Calculated values of minimum direct gaps are given for 9 crystals that contain cadmium. The calculations used r2SCAN+D3(BJ)-ATM in the unnamed plane-wave code. The geometries used were relaxed with r2SCAN in advance. The mean atomic mass is not a calculated result but follows from the formula.

| crystal | structure | minimum direct gap (eV) | mean atomic mass (u) |
|---|---|---|---|
| BaCdSO | Cmcm | 2.2 | 74.45 |
| Zn5Cd2Se7 | R3m | 1.3 | 78.89 |
| ZnCdSe2 | P3m1 | 1.2 | 83.93 |
| MgCd5SeS5 | P31m | 1.8 | 68.80 |
| Zn4Cd2Te3S3 | Cm | 1.0 | 80.44 |
| Zn5Cd2Te7 | R3m | 1.4 | 103.21 |
| Cd3Hg2Se2S3 | R3m | 0.2 | 99.25 |
| Cd5Se4S | Imm2 | 1.1 | 91.00 |
| Zn5Cd2S7 | R3m | 2.0 | 55.44 |

The minimum direct gap of BaCdSO is the largest in the table, at 2.2 eV, and that of Cd3Hg2Se2S3 the smallest, at 0.2 eV. Where the mean atomic mass is higher, the minimum direct gap is mostly smaller. For Zn5Cd2Te7 and Zn4Cd2Te3S3 the order is different: Zn5Cd2Te7 has the higher mean atomic mass (103.21 u versus 80.44 u), while its minimum direct gap (1.4 eV) is larger than that of Zn4Cd2Te3S3 (1.0 eV). Down one group of the periodic table, the minimum direct gap follows no single direction: Zn5Cd2S7 2.0 eV, Zn5Cd2Se7 1.3 eV, Zn5Cd2Te7 1.4 eV.